**Results for crystals that contain sodium: band gap and volume per atom**

For 15 crystals that contain sodium, the band gap and volume per atom were calculated with PBEsol, using Quantum ESPRESSO. The values are collected below. Measured band gaps are usually larger than those calculated with PBEsol.

```
crystal	structure	band gap (eV)	volume per atom (Å³)
Na2Mg2TeC	Pmm2	0.0	23.93
NaLaPb2O6	P4/mmm	0.0	14.89
NaLiPd6	C2/m	0.0	14.71
NaTiNCl	R3m	0.0	14.57
Na2W3O9	P-3m1	0.0	12.28
NaAuSe	P4/nmm	0.0	20.93
RbNaTa4O12	F-43m	0.0	15.93
NaScTe2	I4/mcm	0.6	29.68
Na8SO3	Pm-3m	1.8	16.32
NaLaTi2O6	P4/mmm	2.0	11.56
Na7LiO4	P-43m	2.1	13.48
Na2SrSiS4	I-42m	3.0	23.03
NaCaBO3	C2/c	3.1	12.25
Na4SiO4	P-1	3.3	12.87
NaCSN	R3m	3.7	19.64
```

The volumes per atom do not follow the band gaps in any clear way in these data. Split by whether they contain oxygen, the crystals give mean volumes per atom of 13.70 Å³ (the 8 that do) and 20.93 Å³ (the rest).